# Table of formation energy, minimum direct gap and effective electron mass for crystals that contain indium

For 19 crystals that contain indium, the formation energy, minimum direct gap and effective electron mass were calculated in SIESTA with PBE, and the table collects the results.

\begin{tabular}{lrrrr}
\hline
crystal & structure & formation energy (eV/atom) & minimum direct gap (eV) & electron mass (mₑ) \\
\hline
LuInSi2O7 & C2 & -2.707 & 3.279 & 0.45 \\
SrLaInO4 & I4mm & -2.521 & 3.328 & 0.37 \\
Zn2Al3InO8 & R-3m & -2.287 & 2.814 & 0.28 \\
ScGaIn2O6 & R3 & -2.069 & 2.347 & 0.27 \\
YSc3InN5 & R3m & -1.605 & 1.347 & 0.35 \\
Li7InO4 & C2/m & -1.447 & 1.260 & 0.63 \\
Sc3In2N5 & R-3m & -1.182 & 1.859 & 0.60 \\
InTl2AgCl6 & P-3m1 & -1.170 & 2.756 & 1.04 \\
InPO3 & R32 & -0.989 & 1.136 & 1.33 \\
InAlN2 & Cm & -0.693 & 1.176 & 0.16 \\
YAl2In3N6 & Cm & -0.692 & 1.031 & 0.15 \\
RbSrInP2 & P-4m2 & -0.529 & 0.574 & 0.21 \\
LiInTe2 & I4/mcm & -0.512 & 0.469 & 0.21 \\
Al2In3BN6 & Cm & -0.494 & 0.945 & 0.16 \\
In2PCl & Pmn2\_1 & -0.461 & 0.534 & 0.27 \\
Ga7InAs3P5 & Cm & -0.363 & 0.904 & 0.06 \\
Al2In3As5 & Cm & -0.348 & 0.374 & 0.03 \\
Ga5In2P7 & R3m & -0.340 & 0.797 & 0.08 \\
GaInN2 & Pmc2\_1 & -0.271 & 0.433 & 0.06 \\
\hline
\end{tabular}

Crystals with a larger effective electron mass mostly had a lower formation energy. A counterexample was InPO3 compared with Zn2Al3InO8. Its effective electron mass of 1.33 mₑ exceeded the 0.28 mₑ of Zn2Al3InO8, but its formation energy of -0.989 eV/atom was higher than the -2.287 eV/atom of Zn2Al3InO8. The effective electron mass ranged from 0.03 mₑ for Al2In3As5 to 1.33 mₑ for InPO3.